**Minimum direct gap, ionisation energy and electron affinity of films that contain antimony**

This memo covers 15 films that contain antimony. For each one the table gives the minimum direct gap, ionisation energy and electron affinity, calculated with PW91 in GPAW 26.7.0. The geometries come from an earlier relaxation with PBE.

| crystal | crystal structure | film | minimum direct gap (eV) | ionisation energy (eV) | electron affinity (eV) |
|---|---|---|---|---|---|
| Co2SbAsS2(001) | P2_1 | 17.2 Å | 0.4 | 4.86 | 4.56 |
| GaInSb2(11-20) | R3m | 11.4 Å | 0.5 | 4.58 | 4.13 |
| Al5Ga5In5Sb6As9(010) | – | 10 Å, Sb at the surface | 0.5 | 4.42 | 4.12 |
| Al2Ga4Sb4AsP(010) | – | 9 Å, P at the surface | 0.7 | 4.75 | 4.09 |
| Al2GaSbAs2(010) | – | 12 Å, Sb at the surface | 0.9 | 4.63 | 4.03 |
| In2BiSb(11-20) | R3m | 7.2 Å | 0.3 | 4.27 | 4.01 |
| Al4Ga6Sb5As5(11-20) | – | 9 Å, As at the surface | 0.9 | 4.77 | 4.00 |
| AlGa2Sb2As(010) | – | 9 Å, As at the surface | 0.8 | 4.72 | 3.95 |
| Si15Sb2N18(0001) | – | 7 Å, Sb at the surface | 1.5 | 5.26 | 3.79 |
| AlGa2Sb3(11-20) | P3m1 | 8.8 Å | 1.0 | 4.54 | 3.78 |
| In2SbP(110) | – | 8 Å, Sb at the surface | 0.6 | 4.33 | 3.71 |
| InSb(110) | zinc blende | 9.4 Å | 0.8 | 4.46 | 3.70 |
| GaInSbAs(11-20) | P3m1 | 4.4 Å | 1.5 | 5.08 | 3.57 |
| Al4Ga6Bi5Sb5(11-20) | – | 9 Å, Bi at the surface | 0.9 | 4.11 | 3.51 |
| Sb4Te3S3(010) | C2/m | 4.1 Å | 1.7 | 4.96 | 3.38 |

Sorting the table by minimum direct gap puts most crystals in roughly the reverse order by electron affinity, so a larger minimum direct gap usually means a smaller electron affinity. An example against the trend: Al2GaSbAs2(010) has a larger minimum direct gap than In2SbP(110), 0.9 eV compared with 0.6 eV, and still a larger electron affinity, 4.03 eV compared with 3.71 eV. The 7 crystals that contain arsenic have a mean electron affinity of 4.05 eV. For the others the mean is 3.75 eV.